Here you will find calculated values of the energy above the bulk and band gap for 9 sheets that contain chlorine. The calculations were done with PBE+D3(BJ) in GPAW 26.7.0.

| crystal | form | energy above the bulk (J/m²) | band gap (eV) |
|---|---|---|---|
| Fe2AsCl | 2 layers | 0.409 | 0.0 |
| AgBiAsCl | 2 layers | 1.057 | 0.0 |
| YScCl2 | single layer | 0.253 | 0.0 |
| Hf2PS2Cl | single layer | 0.388 | 0.2 |
| LuVAs2Cl2 | 2 layers | 0.352 | 0.4 |
| TiZnCl2O2 | single layer | 0.238 | 2.1 |
| ZrHf3N4Cl4 | single layer | 0.283 | 2.2 |
| MgCl2 | 3 layers | 0.203 | 5.8 |
| BeCl2 | 3 layers | 0.223 | 5.8 |

In most cases, a crystal whose band gap is larger has an energy above the bulk that is lower, although there are exceptions. Hf2PS2Cl and YScCl2 go against this tendency. The band gap of Hf2PS2Cl (0.2 eV) is larger than that of YScCl2 (0.0 eV), yet its energy above the bulk (0.388 J/m²) is higher than the energy above the bulk of YScCl2 (0.253 J/m²). If the table is split into the 3 crystals that contain arsenic and the rest, the mean band gap is 0.1 eV for the first group and 2.7 eV for the second.